Listed: longitudinal speed of sound and effective electron mass of 12 crystals of three elements. All values were calculated with r2SCAN in VASP 6.6.1.

| crystal | structure | longitudinal speed of sound (km/s) | electron mass (mₑ) |
|---|---|---|---|
| MgTiN2 | I-42d | 8.478 | 0.84 |
| GeSnO4 | Cmmm | 7.680 | 0.22 |
| Y2GaN3 | I4/mmm | 7.158 | 0.31 |
| KMgF3 | cubic perovskite | 6.885 | 0.52 |
| Al4As3P | Pmm2 | 6.483 | 0.30 |
| GaBiO3 | cubic perovskite | 6.054 | 0.22 |
| PbAs2O6 | P-31m | 5.722 | 0.37 |
| CaTeO4 | I4_1/a | 5.408 | 0.46 |
| Mg4TeS3 | Cm | 5.373 | 0.28 |
| Cd3SeS2 | Imm2 | 4.006 | 0.13 |
| CsCdBr3 | cubic perovskite | 3.209 | 0.19 |
| CsSnBr3 | cubic perovskite | 2.939 | 0.13 |

Longitudinal speed of sound: maximum for MgTiN2 (8.478 km/s), minimum for CsSnBr3 (2.939 km/s). As a rule, the effective electron mass rises with the longitudinal speed of sound in this table. Against the tendency, the effective electron mass of GeSnO4 is smaller than that of CaTeO4 (0.22 mₑ against 0.46 mₑ), although GeSnO4 has the higher longitudinal speed of sound (7.680 km/s against 5.408 km/s). Mean longitudinal speed of sound: 6.912 km/s for the 3 crystals that contain magnesium, 5.407 km/s for all others.